For 16 crystals of three elements, the band gaps were calculated with G0W0@r2SCAN in VASP 6.6.1 and collected in the table below. Before these calculations, all structures were relaxed with HSE06. The column of mean atomic mass was derived from the chemical formula alone and was not calculated.

```
crystal,band gap (eV),mean atomic mass (u)
CsPbI3 (Cmcm),3.70,144.2
CsSnI3 (Cmcm),2.90,126.5
Ga2SbP (P-4m2),0.90,73.0
HfCdO3 (R-3),4.57,67.8
CsCdF3 (cubic perovskite),6.37,60.5
Ta3NbO10 (Cm),3.26,56.8
CdSnO3 (R-3),2.70,55.8
TaTlF8 (Amm2),3.97,53.7
TlSbF8 (Amm2),3.51,47.8
MgAs2P2 (P2_1/c),0.84,47.2
Li9BiSb2 (Immm),1.22,42.9
CaCu2O2 (I4_1/amd),1.91,39.8
Ca2SnO4 (I4/mmm),5.06,37.6
Mg5CdS6 (C2/m),3.52,35.5
Al2PN (Cm),1.21,24.7
MgBe2N2 (P-3m1),5.95,14.1
```

The band gap was largest for CsCdF3 and smallest for MgAs2P2, with values of 6.37 eV and 0.84 eV. No clear connection between the mean atomic mass and the band gap appeared in these data.